### In-plane Young's modulus, mean nearest-neighbour distance and band gap for single layers

Listed below are 8 single layers with their in-plane Young's modulus, mean nearest-neighbour distance and band gap. All values were calculated with PBE, using VASP.

| crystal | in-plane Young's modulus (N/m) | mean nearest-neighbour distance (Å) | band gap (eV) |
|---|---|---|---|
| MgSnS2 | 34.74 | 2.50 | 1.5 |
| InBiPF | 40.84 | 2.56 | 0.8 |
| CdSnTeSe | 16.02 | 2.72 | 0.7 |
| BiPTe2Se | 69.19 | 2.88 | 0.6 |
| NbTeS | 78.03 | 2.59 | 0.0 |
| TaWSeS3 | 113.94 | 2.46 | 0.0 |
| Ta2CS2 | 213.94 | 2.34 | 0.0 |
| Ga2Te2Se | 47.57 | 2.75 | 0.0 |

A higher in-plane Young's modulus tends to go with a smaller band gap, though not in every case. MgSnS2 and CdSnTeSe are an exception. The in-plane Young's modulus of MgSnS2, 34.74 N/m, exceeds that of CdSnTeSe, 16.02 N/m, yet the band gap of MgSnS2 is larger: 1.5 eV against 0.7 eV.